**Calculated distance to the site's neighbours and change in volume per atom for point defects in crystals that contain strontium**

Below are 10 point defects in crystals that contain strontium with their distance to the site's neighbours and change in volume per atom. Each value was calculated in the chgnet package with CHGNet 0.3.0.

| crystal | crystal structure | defect | mean distance to neighbours (Å) | change in volume (%) |
|---|---|---|---|---|
| SrTiO3 | cubic perovskite | Mo-doped, cell of 40 atoms | 2.031 | 1.228 |
| SrFe4Sb12 | Im-3 | 12.5% Ru | 2.660 | 0.802 |
| SrO | rock salt | Se-doped, cell of 32 atoms | 2.900 | 5.496 |
| SrCo2P2 | I4/mmm | 10% Sb | 2.489 | 2.951 |
| Sr3Ti2O7 | I4/mmm | 14.3% N | 2.030 | 0.761 |
| SrPd2Ge2 | I4/mmm | K-doped, cell of 25 atoms | 3.473 | 0.023 |
| SrCu4As2 | R-3m | 25% Si | 2.717 | -1.258 |
| SrZrO3 | cubic perovskite | 16.7% N | 2.214 | 2.425 |
| SrAg2 | Imma | 25% La | 3.578 | -1.123 |
| SrFeNO2 | P4/mmm | 25% C | 1.787 | 0.644 |

Knowing the change in volume per atom of a crystal here does not help predict its distance to the site's neighbours. Among these crystals, the change in volume per atom of Se-doped SrO is largest, at 5.496 %. The change in volume per atom of SrCu4As2 with 25% Si is smallest, at -1.258 %.